## Outward shift of the neighbours and maximum shift of a host atom of point defects in crystals that contain sulfur, calculated values

The following table gives the outward shift of the neighbours and maximum shift of a host atom for 10 point defects in crystals that contain sulfur. These values come from PET-OMat-S calculations carried out in UPET 0.3.1.

| crystal | crystal structure | defect | mean outward shift of neighbours (Å) | max. shift of a host atom (Å) |
|---|---|---|---|---|
| Sn2SeS3 | – | S-on-Se antisite, sheet, cell of 36 atoms | 0.0 | 0.034 |
| Mg5ZnS6 | C2/m | Mg vacancy (site 1 of 3), cell of 23 atoms | 0.0 | 0.062 |
| MgHgS2 | R3m | Mg-on-Hg antisite, cell of 28 atoms | -0.1 | 0.112 |
| TaCr3Ag2S8 | R-3m | Cr-on-Ag antisite, cell of 28 atoms | -0.1 | 0.152 |
| ZrS2 | – | S-on-Zr antisite, sheet, cell of 36 atoms | 0.0 | 0.217 |
| Zn2Cd3TeS4 | I-4m2 | Te-on-Zn antisite, cell of 30 atoms | 0.3 | 0.388 |
| Zn3SeS2 | P3m1 | S vacancy (site 1 of 4), cell of 35 atoms | -0.2 | 0.523 |
| Mg2Zn4Te3S3 | P3m1 | Te vacancy (site 3 of 3), cell of 35 atoms | -0.4 | 0.666 |
| Cd2SeS | P3m1 | S vacancy (site 1 of 2), cell of 31 atoms | -0.2 | 0.782 |
| MnPS3 | – | P vacancy, sheet, cell of 29 atoms | -0.3 | 1.068 |

The outward shift of the neighbours spans from -0.4 Å for the Te vacancy in Mg2Zn4Te3S3 to 0.3 Å for the Te-on-Zn antisite in Zn2Cd3TeS4. The maximum shift of a host atom mostly decreases as the outward shift of the neighbours increases. Compared with the Mg-on-Hg antisite in MgHgS2, the Te-on-Zn antisite in Zn2Cd3TeS4 has a larger outward shift of the neighbours (0.3 Å against -0.1 Å) but a larger maximum shift of a host atom (0.388 Å against 0.112 Å), contrary to the trend.